For 6 crystals of space group I4/mmm that contain selenium we collect here the Debye temperature, lattice parameter a and longitudinal speed of sound, obtained from calculations with PBE in VASP.

```json
[
  {"crystal": "BaLi2Se2", "elastic Debye temperature (K)": 255.72, "a (Å)": 4.146, "longitudinal speed of sound (km/s)": 3.87},
  {"crystal": "Sn4PbSe5", "elastic Debye temperature (K)": 228.95, "a (Å)": 4.306, "longitudinal speed of sound (km/s)": 3.68},
  {"crystal": "Pb3SeS2", "elastic Debye temperature (K)": 211.32, "a (Å)": 4.302, "longitudinal speed of sound (km/s)": 3.42},
  {"crystal": "BaCu2Se2", "elastic Debye temperature (K)": 210.30, "a (Å)": 4.072, "longitudinal speed of sound (km/s)": 3.58},
  {"crystal": "SnPb4Se5", "elastic Debye temperature (K)": 205.04, "a (Å)": 4.376, "longitudinal speed of sound (km/s)": 3.35},
  {"crystal": "BaAg2Se2", "elastic Debye temperature (K)": 185.55, "a (Å)": 4.236, "longitudinal speed of sound (km/s)": 3.27}
]
```

The longitudinal speed of sound spans a range from 3.27 km/s for BaAg2Se2 to 3.87 km/s for BaLi2Se2. On the whole, the Debye temperature is higher in crystals whose longitudinal speed of sound is higher, although not in every case. A counterexample is provided by BaCu2Se2 and Pb3SeS2. With a longitudinal speed of sound of 3.58 km/s, BaCu2Se2 lies above Pb3SeS2 at 3.42 km/s, but its Debye temperature, at 210.30 K, is lower than the 211.32 K found for Pb3SeS2.